The calculations cover 19 crystals of space group Fm-3m that contain oxygen. They were run with PBEsol in ABINIT. The table collects the resulting band gap and volume per atom.

```
crystal    band gap (eV)  volume per atom (Å³)
BaCaZr2O6          3.223                 14.21
Ca2AlSbO6          2.698                 11.20
TiGe2SnO6          1.830                 12.10
Sc6Al2O            0.000                 18.58
Ba2ZrTiO6          2.373                 13.52
Ba2ScNbO6          2.732                 13.74
Sr2ZnWO6           2.891                 12.38
LuYAl2O6           2.937                  9.82
Sr2HfTiO6          2.567                 12.69
TiSiPb2O6          1.746                 11.01
BaTi2PbO6          1.849                 12.35
Ca2ZrHfO6          3.480                 13.56
Ba2HfTaO6          0.000                 13.86
Sr2HfGeO6          4.625                 12.19
Ba2LaTaO6          3.454                 16.29
Ba2TaBiO6          2.526                 15.81
Ba2TaGaO6          3.996                 12.95
LiRePb2O6          1.256                 12.23
Ca2LiReO6          1.677                 11.10
```

Compare the band gap with the volume per atom. No clear pattern connects the two in this table. The mean volume per atom is 14.73 Å³ for the 4 crystals that contain tantalum. It is 12.71 Å³ for the others. Sc6Al2O has the largest volume per atom here, 18.58 Å³. LuYAl2O6 has the smallest, 9.82 Å³.